**Crystals of space group C2/m: mean nearest-neighbour distance and density**

Given below are mean nearest-neighbour distance and density of 9 crystals of space group C2/m, as calculated with MACE-MPA-0 using MACE. The mean atomic mass column is fixed by composition and is not a result of the calculations.

```
crystal     mean nearest-neighbour distance (Å)  density (g/cm³)  mean atomic mass (u)
RbAuI3                                    2.894             4.99                132.63
Pt5Si3Ge2                                 2.449            12.14                120.49
Sr2TaAlTe6                                2.882             5.97                114.88
NbReGe4                                   2.716            10.11                 94.94
Ni6Pt                                     2.488            11.08                 78.18
Ba2LaTaO6                                 2.203             6.90                 69.05
NiCu3                                     2.535             8.85                 62.33
SiGe                                      2.391             3.85                 50.36
Fe4NiPtB6                                 1.964             8.89                 45.17
```

The largest mean nearest-neighbour distance is found for RbAuI3 (2.894 Å), the smallest for Fe4NiPtB6 (1.964 Å). Where the mean nearest-neighbour distance is larger, the mean atomic mass is usually higher as well. The trend is not followed by NbReGe4 and Pt5Si3Ge2. The mean nearest-neighbour distance of NbReGe4 is larger (2.716 Å, against 2.449 Å for Pt5Si3Ge2), while the mean atomic mass of NbReGe4, at 94.94 u, is lower than the 120.49 u of Pt5Si3Ge2.